### Calculated minimum direct gaps for crystals of three elements

HSE06+D4 calculations in the unnamed plane-wave code supplied the minimum direct gaps of the 7 crystals of three elements in the following table. Geometries were taken from a prior relaxation with r2SCAN. Only the mean atomic mass is not a computed value. It is given by the formula of each crystal.

```
crystal,minimum direct gap (eV),mean atomic mass (u)
K3Li3Bi2 (P-6m2),0.62,70
Ga2In3As5 (R3m),0.40,86
LiAgCl2 (R-3m),4.51,46
LiAuCl2 (R-3m),2.93,69
Mg3Zn2O5 (C2/m),5.21,28
LiCuCl2 (R-3m),4.16,35
K3Na3Bi2 (P-6m2),0.34,76
```

The mean atomic mass and the minimum direct gap broadly run against each other: crystals whose mean atomic mass is higher mostly have a smaller minimum direct gap. An exception is Ga2In3As5: its mean atomic mass is higher than that of K3Na3Bi2 (86 u against 76 u), yet its minimum direct gap is larger (0.40 eV against 0.34 eV). No monotonic trend in the minimum direct gap emerges down the group: LiCuCl2 4.16 eV, LiAgCl2 4.51 eV, LiAuCl2 2.93 eV.